### Values of minimum direct gap, density and maximum zone-centre phonon frequency without LO shift in crystals that contain mercury

Calculations with rVV10 in the unnamed plane-wave code supplied the minimum direct gap, density and maximum zone-centre phonon frequency without LO shift of the 11 crystals that contain mercury shown in the table.

| crystal | structure | minimum direct gap (eV) | density (g/cm³) | max. phonon at Γ, no LO shift (cm⁻¹) |
|---|---|---|---|---|
| HgH3CSO3 | C2/c | 2.701 | 4.31 | 3089.46 |
| HgSe | P3_221 | 0.652 | 8.42 | 199.06 |
| HgH4C3I2N | P-1 | 1.929 | 4.37 | 3066.14 |
| HgO | Pnma | 1.398 | 10.54 | 533.75 |
| HgPbS2 | P3m1 | 0.742 | 6.27 | 254.89 |
| HgH4C3NF2 | P-1 | 2.196 | 4.38 | 3131.52 |
| CdHg3O4 | Pm | 0.960 | 9.97 | 525.57 |
| HgGeS | P3m1 | 1.246 | 6.39 | 341.74 |
| HgPbSe2 | P3m1 | 0.450 | 6.65 | 160.92 |
| HgPbTe2 | P3m1 | 0.364 | 6.53 | 127.30 |
| HgGe2Br6 | P-3m1 | 1.731 | 5.06 | 200.58 |

In most pairs of crystals, the one whose minimum direct gap is larger has the lower density. HgO has a larger minimum direct gap than HgPbTe2 (1.398 eV against 0.364 eV), yet its density is higher, at 10.54 g/cm³ against 6.53 g/cm³. The 3 crystals that contain carbon have a mean density of 4.35 g/cm³. For the others, the mean is 7.48 g/cm³.